Calculated volume per atom and density for crystals of space group P-31m

This table covers volume per atom and density for 12 crystals of space group P-31m. The numbers come from calculations. They were run in VASP with PBE. One column is not computed: the mean atomic mass. It is taken from the formula.

```
crystal   volume per atom (Å³)  mean atomic mass (u)  density (g/cm³)
LiMg3Cl6                  24.0                 29.26                2
Ti6O                      15.4                 43.31                5
Hf2SnSe6                  30.3                105.50                6
Ga3Se                     22.3                 72.03                5
B6N                        6.3                 11.27                3
Mg5NiS6                   17.3                 31.05                3
Al6O                      14.8                 25.41                3
Gd6N                      29.3                136.79                8
ZrBr3                     32.2                 82.73                4
BaSi12                    20.2                 36.49                3
Sn2As                     29.5                104.11                6
GeSn6                     28.6                112.13                7
```

The top value of the volume per atom belongs to ZrBr3: 32.2 Å³. The bottom value belongs to B6N: 6.3 Å³. A larger volume per atom mostly goes with a higher mean atomic mass. The link is not strict.

Not every pair fits. LiMg3Cl6 has the larger volume per atom, 24.0 Å³ compared with 15.4 Å³ for Ti6O. Its mean atomic mass, 29.26 u, is lower than the 43.31 u of Ti6O. The same kind of exception appears with ZrBr3 and Gd6N. ZrBr3 has the larger volume per atom of the two. It has 32.2 Å³, and Gd6N has 29.3 Å³. The mean atomic mass of ZrBr3 is nonetheless lower. ZrBr3 has 82.73 u, and Gd6N has 136.79 u. Split the table into two groups. The 3 crystals that contain tin have a mean volume per atom of 29.5 Å³. The rest average 20.2 Å³. Volumes from PBE tend to be a little too large. Densities are then a little too low.